Set: 13 crystals of four elements. Quantities: minimum direct gaps. Source: optB88-vdW calculations in SIESTA 5.4.2. Structures come from an earlier relaxation with r2SCAN. Mean atomic mass comes from the formula, not from the calculations.

| crystal | minimum direct gap (eV) | mean atomic mass (u) |
|---|---|---|
| YScAl2N4 (P2/m) | 0.7 | 30.48 |
| ScNb2AlO8 (C222) | 1.8 | 32.15 |
| HfSi2GeO8 (P3) | 4.8 | 36.27 |
| LaYAl2O6 (P4/mmm) | 3.6 | 37.78 |
| SiGeSn2O8 (I-4) | 1.6 | 38.84 |
| Mg2GaIn3O8 (R-3m) | 2.1 | 42.20 |
| Y6ScBN8 (P2/m) | 0.3 | 43.83 |
| SrHfFe2O6 (R3) | 0.9 | 47.38 |
| Hf2TiGeO8 (Cm) | 3.0 | 50.46 |
| NbVIr2O8 (Cmm2) | 0.5 | 54.69 |
| GaIn3Cd2O8 (R-3m) | 1.1 | 54.79 |
| Ba3HfTi2O9 (Amm2) | 2.9 | 55.35 |
| SrSn2PbO6 (P4/mmm) | 2.0 | 62.82 |

The minimum direct gap is largest for HfSi2GeO8 and smallest for Y6ScBN8. The two values are 4.8 eV and 0.3 eV. Plotted against the minimum direct gap, the mean atomic mass shows no clear pattern. Group 1: the 3 crystals that contain germanium, mean minimum direct gap 3.1 eV. Group 2: all others, mean minimum direct gap 1.6 eV.